All entries are calculated values: the mean nearest-neighbour distance and formation energy of 11 crystals of space group P3m1, computed with PBE using Quantum ESPRESSO.

| crystal | mean nearest-neighbour distance (Å) | formation energy (eV/atom) |
|---|---|---|
| SiPb3 | 2.80 | 0.42 |
| Hg2AsBr | 2.80 | -0.06 |
| NaLiNbSe2 | 2.69 | -0.69 |
| GaSb2AsP2 | 2.54 | 0.09 |
| Al4As3P | 2.44 | -0.51 |
| Ga6AsP5 | 2.40 | -0.40 |
| Ta4WMoC6 | 2.21 | -0.38 |
| ZrTiMo4N6 | 2.18 | -0.74 |
| Zn3HgO4 | 2.02 | -1.06 |
| MgZn3O4 | 2.00 | -1.72 |
| LiAlO2 | 1.78 | -2.46 |

Formation energy and mean nearest-neighbour distance are positively correlated in this set: crystals whose formation energy is higher mostly have a larger mean nearest-neighbour distance. Ta4WMoC6 and NaLiNbSe2 run counter to this tendency. With -0.38 eV/atom, Ta4WMoC6 has a higher formation energy than NaLiNbSe2 with -0.69 eV/atom, but a smaller mean nearest-neighbour distance: 2.21 Å compared with 2.69 Å.